### Formation energy and volume per atom of crystals of space group P3m1: calculated values

This table collects formation energy and volume per atom for 8 crystals of space group P3m1, all obtained from PBE calculations in VASP 6.6.1.

```json
[
  {"crystal": "AlInCo2Cu2", "formation energy (eV/atom)": 0.23, "volume per atom (Å³)": 14.0},
  {"crystal": "Ge7C", "formation energy (eV/atom)": 0.34, "volume per atom (Å³)": 20.9},
  {"crystal": "MgZn3Te4", "formation energy (eV/atom)": -0.55, "volume per atom (Å³)": 30.7},
  {"crystal": "NbWC", "formation energy (eV/atom)": -0.34, "volume per atom (Å³)": 13.3},
  {"crystal": "CrTlNi4", "formation energy (eV/atom)": 0.20, "volume per atom (Å³)": 13.2},
  {"crystal": "MgZn7S8", "formation energy (eV/atom)": -0.88, "volume per atom (Å³)": 20.6},
  {"crystal": "Si3Ge2C3", "formation energy (eV/atom)": 0.22, "volume per atom (Å³)": 14.1},
  {"crystal": "Al3Sb2N", "formation energy (eV/atom)": 0.01, "volume per atom (Å³)": 23.0}
]
```

Sorting by volume per atom gives no clear ordering of the formation energy. With a volume per atom of 20.9 Å³ for Ge7C and 20.6 Å³ for MgZn7S8, the two are almost equal in volume per atom. Their formation energy, at 0.34 eV/atom and -0.88 eV/atom, is not.